### Young's modulus and elastic constant C12 across crystals of space group P-3m1

Here are Young's modulus and elastic constant C12 for 10 crystals of space group P-3m1. All values come from SevenNet-0 calculations run in SevenNet.

\begin{tabular}{lrr}
\hline
crystal & Young's modulus (GPa) & C12 (GPa) \\
\hline
Zr2NbO6 & 223.2 & 142.57 \\
LuYO3 & 110.9 & 148.81 \\
Mg3P2 & 75.3 & 56.22 \\
In2Co3 & 64.6 & 134.07 \\
Co2PdSi6 & 58.0 & 141.80 \\
Mg3As2 & 44.6 & 48.39 \\
Mg3Sb2 & 40.4 & 35.17 \\
Mg3Bi2 & 26.0 & 23.62 \\
K2TiF6 & 24.1 & 20.72 \\
Na3I2Cl & 22.4 & 11.46 \\
\hline
\end{tabular}

LuYO3 comes out with the highest elastic constant C12, 148.81 GPa. The lowest elastic constant C12 belongs to Na3I2Cl, at 11.46 GPa. On the whole, crystals with a higher Young's modulus also have a higher elastic constant C12, though not every pair follows this.

Mg3P2 and Co2PdSi6 don't fit this. The Young's modulus of Mg3P2 is higher (75.3 GPa vs. 58.0 GPa), but its elastic constant C12 of 56.22 GPa is lower than the 141.80 GPa of Co2PdSi6. If we group the 4 crystals that contain magnesium on their own, their elastic constant C12 averages 40.85 GPa. The others average 99.91 GPa.